Results for crystals of space group Cm: density and bulk modulus

The table that follows gives calculated values of density and bulk modulus for 13 crystals of space group Cm. All calculations were run in MACE with MACE-MPA-0+D3(BJ).

```
crystal      density (g/cm³)  bulk modulus (GPa)
TaNb3Sb4                9.43                 168
WMoTe4                  8.79                  39
Zr3Hf3SN6O2             8.38                 189
W3SeS5                  8.00                  66
Hg5Te3Se2               7.75                  40
Hf2SeS3                 6.65                  41
Bi2Sb2Te3S3             6.57                  37
GdAlGa2O6               5.66                 128
Cd4HgS5                 5.28                  57
MgZnCdO3                5.19                 110
Al2In3As5               4.93                  66
Al2GaAs2P               3.85                  89
Al6GaP7                 2.64                  99
```

No clear relation between bulk modulus and density emerges from this table. A mean bulk modulus of 142 GPa holds for the 3 crystals that contain oxygen, and one of 70 GPa for all other entries. The highest bulk modulus in the table, 189 GPa, belongs to Zr3Hf3SN6O2, whereas Bi2Sb2Te3S3 has the lowest, 37 GPa.